**Computed minimum direct gap, density and volume per atom of crystals that contain germanium**

Below are 16 crystals that contain germanium. Their minimum direct gap, density and volume per atom come from r2SCAN calculations carried out in VASP 6.6.1. Only the mean atomic mass is taken from the formula. The other values are calculated.

| crystal | mean atomic mass (u) | minimum direct gap (eV) | density (g/cm³) | volume per atom (Å³) |
|---|---|---|---|---|
| Si5Ge7P16 (P1) | 40.87 | 0.5 | 3.207 | 21.166 |
| Y2GeTe4 (I-4m2) | 108.69 | 0.8 | 5.547 | 32.539 |
| BaSr2Ge3O9 (P4/mmm) | 44.96 | 1.1 | 6.560 | 11.381 |
| Sc2GeS4 (I-4m2) | 41.54 | 1.4 | 3.346 | 20.614 |
| Si2GeC5 (Cm) | 23.61 | 2.0 | 4.128 | 9.496 |
| Ca2CdGeO5 (Pmm2) | 38.35 | 2.2 | 3.190 | 19.965 |
| Ge2Se3S (C2) | 69.04 | 2.3 | 4.224 | 27.143 |
| HfSi3Ge2N8 (C2) | 37.15 | 2.6 | 5.660 | 10.898 |
| Mg3GeO4 (Cmmm) | 26.19 | 2.7 | 4.193 | 10.374 |
| ZnGe3O7 (C2) | 35.93 | 2.9 | 5.373 | 11.105 |
| HfGeO4 (P-42_1m) | 52.52 | 3.2 | 8.017 | 10.878 |
| Si2GeSnO8 (Cmm2) | 31.29 | 3.3 | 5.647 | 9.201 |
| LiGe2N3 (Cmc2_1) | 32.37 | 3.5 | 4.784 | 11.237 |
| GeO2 (P4_32_12) | 34.88 | 3.9 | 3.934 | 14.722 |
| ZrGe2O6 (C222) | 36.94 | 4.8 | 3.125 | 19.631 |
| SrGeH2O4 (I-42d) | 28.28 | 5.0 | 4.146 | 11.327 |

A higher mean atomic mass tends to go with a larger volume per atom in this table. HfGeO4 and GeO2 go against this tendency: HfGeO4 has the higher mean atomic mass (52.52 u against 34.88 u), yet its volume per atom, 10.878 Å³, is smaller than that of GeO2, 14.722 Å³.

Another exception is BaSr2Ge3O9 compared with Ca2CdGeO5. Although BaSr2Ge3O9 has the higher mean atomic mass, 44.96 u against 38.35 u for Ca2CdGeO5, it has a smaller volume per atom: 11.381 Å³ against 19.965 Å³. The volume per atom ranges from 9.201 Å³ for Si2GeSnO8 to 32.539 Å³ for Y2GeTe4.